This table contains calculated values of the surface energy and minimum direct gap for 9 films that contain titanium. The calculations were made with r2SCAN in GPAW 26.7.0.

```
crystal         crystal structure    film  surface energy (J/m²)  minimum direct gap (eV)
TiWO4(100)                 Pmn2_1   5.7 Å                  1.212                      0.4
TiSiC2(11-20)                P3m1   4.9 Å                  2.204                      0.7
TiSiO4(010)                  Cmmm   9.4 Å                  1.388                      1.0
TiSi3C4(11-20)               P3m1   7.8 Å                  2.384                      1.0
MgTi2O5(001)                 Cmcm  15.0 Å                  1.377                      3.1
CdTiO3(10-11)                 R-3  17.4 Å                  1.199                      3.3
MgTiO3(001)                  C2/m  12.7 Å                  0.705                      3.4
TiO2(100)                  rutile   4.6 Å                  0.881                      3.7
Zr2HfTiO8(010)               Cmmm   6.8 Å                  0.754                      4.0
```

Among the crystals listed, the minimum direct gap is largest for Zr2HfTiO8(010) at 4.0 eV and smallest for TiWO4(100) at 0.4 eV. Crystals with a larger minimum direct gap tend to have a lower surface energy.

TiSi3C4(11-20) does not follow this tendency. Compared with TiWO4(100), it has the larger minimum direct gap (1.0 eV against 0.4 eV), but the higher surface energy (2.384 J/m² against 1.212 J/m²). Averaged over the 3 crystals that contain silicon, the minimum direct gap is 0.9 eV. Over the other crystals it is 3.0 eV.